Crystals of space group R3: density, mean nearest-neighbour distance and formation energy

For this exercise we computed the density, mean nearest-neighbour distance and formation energy of 13 crystals of space group R3 with LDA, using VASP 6.6.1, and collected the results in the following table. Unlike the other columns, the mean atomic mass was not calculated but simply follows from the formula of each crystal.

| crystal | mean atomic mass (u) | density (g/cm³) | mean nearest-neighbour distance (Å) | formation energy (eV/atom) |
|---|---|---|---|---|
| ZnCuGe2O6 | 37 | 6.4 | 1.89 | -1.71 |
| Al4CuPt3 | 95 | 11.3 | 2.54 | -0.88 |
| MgHfBi2O6 | 72 | 9.2 | 2.09 | -2.56 |
| ScGa2InO6 | 40 | 6.2 | 1.95 | -2.56 |
| Mg2ZrGeO6 | 31 | 5.0 | 1.94 | -3.00 |
| Mg2HfGeO6 | 40 | 6.4 | 1.94 | -3.05 |
| Lu2TiGeO6 | 57 | 7.7 | 1.98 | -3.32 |
| Fe4Si3C | 40 | 6.7 | 2.06 | -0.33 |
| Si11Sn | 36 | 2.9 | 2.36 | 0.05 |
| Na2TaVO6 | 37 | 5.8 | 1.92 | -2.75 |
| Mg2TiGeO6 | 27 | 4.5 | 1.89 | -2.95 |
| SrSc2TiO6 | 32 | 4.5 | 2.02 | -3.67 |
| YAl3O6 | 27 | 4.7 | 1.89 | -3.55 |

There is a general tendency in the table for the density to increase as the mean atomic mass increases. You can see an exception in Si11Sn and YAl3O6: Si11Sn has the higher mean atomic mass of the two, 36 u compared with 27 u, and still its density (2.9 g/cm³) is lower than that of YAl3O6 (4.7 g/cm³). Although the atoms of Si11Sn are heavier, it is the less dense of the two, because they take up more room: 20.7 Å³ per atom against 9.4 Å³ for YAl3O6. Since density is the mean atomic mass divided by the volume per atom, this larger volume accounts for the result.

Whether all of these crystals can be made is not something these calculations reveal, and some exist only on paper.